**Table of density and mean nearest-neighbour distance for crystals of space group Cm that contain nitrogen**

This entry gives the calculated density and mean nearest-neighbour distance for 18 crystals of space group Cm that contain nitrogen, obtained with r2SCAN in the unnamed plane-wave code. The mean atomic mass listed here derives from the formula and needs no calculation.

| crystal | density (g/cm³) | mean nearest-neighbour distance (Å) | mean atomic mass (u) |
|---|---|---|---|
| Hf2Ti3NbN6 | 8.9 | 2.136 | 56.5 |
| Sc3AlGa2N6 | 4.3 | 1.971 | 32.1 |
| Al4Sb3N | 4.3 | 2.285 | 60.9 |
| Hf2Ti3TaN6 | 10.1 | 2.143 | 63.8 |
| Zr4HfTiN6 | 8.1 | 2.239 | 56.3 |
| Al2GaN3 | 4.3 | 1.896 | 27.6 |
| GaIn7Sb7N | 5.8 | 2.622 | 108.7 |
| Y2ScGa2InN6 | 6.3 | 2.164 | 46.8 |
| NbVN2 | 7.3 | 2.112 | 43.0 |
| YGaIn2N4 | 6.1 | 2.067 | 55.5 |
| YSc2Ga2InN6 | 6.2 | 2.180 | 43.1 |
| TaW2CN2 | 15.6 | 2.184 | 98.1 |
| Al5InN6 | 4.1 | 1.902 | 27.8 |
| Hf2Ti3VN6 | 8.6 | 2.095 | 53.0 |
| ScAlGa4N6 | 5.1 | 1.937 | 36.2 |
| AlGa4InN6 | 5.9 | 1.935 | 42.1 |
| Ti3CrCN3 | 5.5 | 2.078 | 31.2 |
| Ta5NbN6 | 13.2 | 2.079 | 90.1 |

The density ranges from 4.1 g/cm³ for Al5InN6 to 15.6 g/cm³ for TaW2CN2. In most pairs of crystals, the one with the higher density also has the higher mean atomic mass. Compared with Al4Sb3N, NbVN2 has a higher density (7.3 g/cm³ against 4.3 g/cm³) and still a mean atomic mass that is lower (43.0 u against 60.9 u). The volume per atom explains why Al4Sb3N is less dense than NbVN2 despite its heavier atoms. It is 23.43 Å³ for Al4Sb3N and 9.75 Å³ for NbVN2. The density climbs steadily along Hf2Ti3VN6 8.6 g/cm³, Hf2Ti3NbN6 8.9 g/cm³, Hf2Ti3TaN6 10.1 g/cm³, where a single element descends its group.